PET-OMat-S calculations in UPET give the Young's modulus, longitudinal speed of sound and Debye temperature of the 7 crystals that contain nickel listed here.

```
crystal              Young's modulus (GPa)  longitudinal speed of sound (km/s)  elastic Debye temperature (K)
Ni3Ag4Ir (R3m)                      132.62                                4.32                          285.1
ErY3Ni4Sb4 (P-43m)                  148.07                                4.79                          336.5
Fe2Ni4Pt3 (C2/m)                    199.08                                4.15                          345.7
Fe2Ni (I4/mmm)                      131.87                                5.23                          360.0
Al2Ni2Ag (R-3m)                     121.68                                5.24                          362.9
Ni3Pd2PtRu2 (Pmm2)                  219.87                                5.09                          366.6
NaNi2 (cubic Laves)                 124.42                                5.22                          410.5
```

Ni3Pd2PtRu2 has the highest Young's modulus, 219.87 GPa, and Al2Ni2Ag the lowest, 121.68 GPa. The longitudinal speed of sound mostly falls as the Young's modulus rises: a higher Young's modulus tends to mean a lower longitudinal speed of sound. One exception is Ni3Pd2PtRu2. Its Young's modulus is higher than that of Ni3Ag4Ir, 219.87 GPa against 132.62 GPa, but its longitudinal speed of sound is higher, 5.09 km/s against 4.32 km/s. Ni3Ag4Ir and Fe2Ni have nearly the same Young's modulus, 132.62 GPa and 131.87 GPa, but clearly different longitudinal speeds of sound, 4.32 km/s and 5.23 km/s.